Survey of effective electron mass and band gap across crystals that contain indium

This section reports calculated effective electron mass and band gap for 8 crystals that contain indium. All values come from LDA calculations carried out in ABINIT. These results do not establish that all the crystals listed can be made, and some of them exist only on paper.

| crystal | structure | electron mass (mₑ) | band gap (eV) |
|---|---|---|---|
| GaIn2BiO6 | R3 | 0.6 | 1.70 |
| Al3InO6 | R3 | 0.4 | 3.94 |
| Al2GaInO6 | Cm | 0.3 | 2.72 |
| AlGa2In2N5 | R3m | 0.3 | 0.91 |
| Ga3InP4 | P-43m | 0.1 | 1.19 |
| GaIn2P3 | Cm | 0.1 | 0.70 |
| GaIn2P3 | Imm2 | 0.1 | 0.82 |
| GaIn3P4 | P-43m | 0.1 | 0.81 |

Of the crystals listed, Al3InO6 has the largest band gap, at 3.94 eV, and GaIn2P3 (Cm) the smallest band gap, at 0.70 eV. On balance, a larger band gap goes with a larger effective electron mass in this set. One departure from the trend involves Al3InO6 and GaIn2BiO6. The band gap is 3.94 eV for Al3InO6 and 1.70 eV for GaIn2BiO6, whereas the effective electron mass is 0.4 mₑ and 0.6 mₑ respectively, so the effective electron mass of Al3InO6 is smaller despite its larger band gap. Splitting the table, the 3 entries that contain oxygen average 2.79 eV in band gap, compared with 0.89 eV for the others.